The table lists the net spin moment per atom and mean nearest-neighbour distance of 10 crystals of three elements, calculated with LDA in GPAW.

```
crystal,structure,net moment per atom (μB),mean nearest-neighbour distance (Å)
VOF,R-3,0.67,1.938
CdCuF4,P4/mmm,0.00,2.176
MgMn2S4,spinel,0.57,2.309
BaMn2P2,P-3m1,0.57,2.396
MnAlFe2,Heusler,0.50,2.401
CsCeO2,P4/mmm,0.06,2.421
MnAl2Ni,P4/mmm,0.48,2.470
Mn4Zn3Pd,Im-3m,0.00,2.543
FeNi3Pt4,P-4m2,0.75,2.600
MnZnTe2,Pnnm,0.70,2.686
```

Sorting by mean nearest-neighbour distance gives no consistent order in net spin moment per atom. With almost equal mean nearest-neighbour distances, 2.396 Å for BaMn2P2 and 2.421 Å for CsCeO2, the two crystals still differ markedly in net spin moment per atom: 0.57 μB against 0.06 μB.